### The density of states near the Fermi level and work function of films with (001) faces

We calculated the density of states near the Fermi level and work function for 8 films with (001) faces with PBE+rVV10L in VASP 6.6.1. The results are given in the table. We took the crystal structures as previously relaxed with PBEsol.

\begin{tabular}{lrrrr}
\hline
crystal & crystal structure & film & DOS within 0.2 eV of the Fermi level (states/eV per atom) & work function (eV) \\
\hline
TiSi2(001) & – & 7 Å, Si at the surface & 0.45 & 4.505 \\
MoGe2(001) & I4/mmm & 16.4 Å & 0.50 & 4.424 \\
TiMoSi(001) & – & 7 Å, Mo at the surface & 0.74 & 4.809 \\
PtMo(001) & Pmma & 19.7 Å & 0.80 & 5.232 \\
TiAlSi(001) & – & 7 Å, Al at the surface & 0.82 & 4.517 \\
SrRuO3(001) & Pnma & 5.5 Å & 0.86 & 4.258 \\
CaSi(001) & Cmcm & 5.8 Å & 1.09 & 3.564 \\
Co2P(001) & Pnma & 9.8 Å & 1.24 & 4.935 \\
\hline
\end{tabular}

At one end of the range stood Co2P(001), with a density of states near the Fermi level of 1.24 states/eV per atom, the highest density of states near the Fermi level in the table. At the other end stood TiSi2(001), with 0.45 states/eV per atom. We found no clear connection between density of states near the Fermi level and work function among these crystals. Taking only the 3 crystals that contain titanium, we obtained a mean density of states near the Fermi level of 0.67 states/eV per atom, compared with 0.90 states/eV per atom for all others.